The table below lists the density of states near the Fermi level and outward shift of the neighbours of 10 molybdenum vacancies. I calculated all values with PBE in VASP 6.6.1.

| crystal | crystal structure | defect | DOS within 0.4 eV of the Fermi level (states/eV per atom) | mean outward shift of neighbours (Å) |
|---|---|---|---|---|
| ScTaMo4 | F-43m | Mo vacancy, cell of 23 atoms | 0.79 | -0.150 |
| MoP | WC type | Mo vacancy, cell of 35 atoms | 0.42 | -0.043 |
| MoSi2 | Fmmm | Mo vacancy, +0.75% biaxial strain in the (110) plane, cell of 26 atoms | 0.15 | -0.022 |
| WMoN2 | Cmce | Mo vacancy, cell of 31 atoms | 0.40 | -0.006 |
| TiMoC2 | R-3m | Mo vacancy, cell of 27 atoms | 0.34 | 0.011 |
| TiMoC | P3m1 | Mo vacancy, cell of 26 atoms | 0.62 | 0.034 |
| Nb3Mo5N8 | Pmm2 | Mo vacancy (site 4 of 4), cell of 31 atoms | 0.39 | 0.049 |
| W3MoN4 | P3m1 | Mo vacancy, cell of 31 atoms | 0.58 | 0.059 |
| ZrMoN2 | P-6 | Mo vacancy (site 2 of 3), cell of 35 atoms | 0.34 | 0.077 |
| MoO2 | P4_2/mnm | Mo vacancy, cell of 23 atoms | 0.49 | 0.246 |

Knowing the density of states near the Fermi level of a crystal in this table tells me little about its outward shift of the neighbours. The density of states near the Fermi level ranges from 0.15 states/eV per atom for the Mo vacancy in MoSi2 up to 0.79 states/eV per atom for the Mo vacancy in ScTaMo4.